### Summary of band gaps across crystals that contain lanthanum

For 11 crystals that contain lanthanum, the table lists band gaps. These are calculated values, obtained with PBE in FLEUR. The crystal structures themselves come from an earlier relaxation with PBEsol. Unlike the other values, the mean atomic mass does not depend on the calculations, only on the formula.

\begin{tabular}{lrr}
\hline
crystal & mean atomic mass (u) & band gap (eV) \\
\hline
LaOF (P4/nmm) & 57.97 & 4.689 \\
LaYSc2O6 (R3) & 41.37 & 4.162 \\
La2Zn3Ni4Ge3 (P6/mmm) & 77.22 & 0.000 \\
LaAs (rock salt) & 106.92 & 0.000 \\
La2In (P6\_3/mmc) & 130.88 & 0.000 \\
Ba2LaNbO6 (C2/m) & 60.25 & 3.194 \\
LaCuTeO (P4/nmm) & 86.51 & 1.113 \\
La3YC (Pm-3m) & 103.53 & 0.000 \\
LaClO (P4/nmm) & 63.45 & 4.027 \\
La2Zr2O7 (Fd-3m) & 52.02 & 3.952 \\
LaZnCo4 (P-6m2) & 73.34 & 0.000 \\
\hline
\end{tabular}

If you compare two crystals, the one with the higher mean atomic mass usually has the smaller band gap. The trend breaks down for LaCuTeO and LaZnCo4. Although LaCuTeO has the higher mean atomic mass of the two (86.51 u and 73.34 u), its band gap is larger than that of LaZnCo4 (1.113 eV and 0.000 eV). Averaged over the 6 crystals that contain oxygen, the band gap is 3.523 eV. For the others it is 0.000 eV. Measured band gaps are usually larger than those calculated with PBE.